Calculated shear modulus and Poisson's ratio for crystals that contain carbon

We calculated the shear modulus and Poisson's ratio of 7 crystals that contain carbon with MACE-MPA-0, using MACE 0.3.16. The results are collected in the table.

```
crystal           shear modulus (GPa)  Poisson's ratio
ScC (rock salt)                 51.30           0.3376
Sb2CS (P6_3/mmc)                40.40           0.3155
GeSnPb3C3 (Pmm2)                34.62           0.3091
TaCr4CN4 (P3m1)                119.83           0.3005
AlGa7C2O8 (P1)                  41.72           0.2795
Zr6CN5 (Cmmm)                  146.89           0.2510
SiC3 (P-4m2)                   158.76           0.2015
```

Of the crystals in the table, SiC3 had the highest shear modulus (158.76 GPa) and GeSnPb3C3 the lowest shear modulus (34.62 GPa). On the whole, the shear modulus tended to be lower where the Poisson's ratio was higher. Comparing ScC with GeSnPb3C3 gave an exception. ScC had a higher Poisson's ratio, 0.3376 against 0.3091, and still a shear modulus that was higher, 51.30 GPa against 34.62 GPa.